**Calculated gap between filled and empty levels and maximum atomic spin moment for bismuth-doped crystals**

We calculated the gap between filled and empty levels and maximum atomic spin moment of 14 bismuth-doped crystals. The method was r2SCAN. The program was VASP. The results are collected in the table below. The crystal structures were relaxed before these calculations. This was done with another method, PBE.

| crystal | crystal structure | defect | gap between filled and empty levels (eV) | max. spin moment of an atom (μB) |
|---|---|---|---|---|
| KMgF3 | cubic perovskite | Bi-doped, cell of 35 atoms | 0.00 | 0.528 |
| Cd5HgTe4Se2 | P3m1 | Bi-doped, cell of 36 atoms | 0.00 | 0.341 |
| MgCdS2 | R3m | Bi-doped, cell of 28 atoms | 0.00 | 0.291 |
| MgTe | zinc blende | Bi-doped, cell of 32 atoms | 0.00 | 0.410 |
| Ge3N4 | I-43d | Bi-doped, cell of 28 atoms | 0.00 | 0.144 |
| SnPb2O4 | P4_2/mbc | Bi-doped, cell of 28 atoms | 0.05 | 0.132 |
| Si3Ge3N8 | C2 | Bi-doped, cell of 28 atoms | 0.16 | 0.163 |
| HfO2 | P2_1/c | Bi-doped, cell of 24 atoms | 0.26 | 0.163 |
| ZrHfO4 | P-4m2 | Bi-doped, cell of 24 atoms | 0.41 | 0.162 |
| Si3N4 | P31c | Bi-doped, cell of 28 atoms | 0.66 | 0.253 |
| GeO2 | P4_12_12 | Bi-doped, cell of 24 atoms | 0.79 | 0.270 |
| ZrHfSi2O8 | I-4m2 | Bi-doped, cell of 36 atoms | 0.96 | 0.282 |
| S | P3_221 | Bi-doped, cell of 27 atoms | 1.12 | 0.394 |
| PbIF | – | Bi-doped, sheet, cell of 24 atoms | 1.29 | 0.596 |

Does the maximum atomic spin moment depend on the gap between filled and empty levels here? The table gives no clear sign of it.